# A table of surface energy and work function for films with (10-10) faces

The 6 films with (10-10) faces in the following table are characterised by their surface energy and work function, each value being the result of a calculation with PBEsol in VASP 6.6.1.

| crystal | crystal structure | film | surface energy (J/m²) | work function (eV) |
|---|---|---|---|---|
| Ru(10-10) | hcp | 4.7 Å | 3.23 | 4.96 |
| Co2Cu(10-10) | P-3m1 | 8.5 Å | 2.59 | 4.59 |
| Al2CuIr(10-10) | P6_3mc | 7.2 Å | 2.02 | 4.33 |
| CoNi2Si6(10-10) | P-3m1 | 13.0 Å | 1.82 | 4.83 |
| Hf3As2S3(10-10) | P-62m | 12.3 Å | 1.55 | 4.38 |
| Mg10CdPb(10-10) | P-62m | 4.8 Å | 0.80 | 3.63 |

Among these crystals the surface energy is highest for Ru(10-10), at 3.23 J/m², and lowest for Mg10CdPb(10-10), at 0.80 J/m². The surface energy and the work function tend to go together: where the surface energy is higher, the work function is mostly larger as well. The tendency does not hold everywhere. Compared with CoNi2Si6(10-10), Co2Cu(10-10) has the higher surface energy (2.59 J/m² against 1.82 J/m²) but a work function that is smaller, 4.59 eV against 4.83 eV.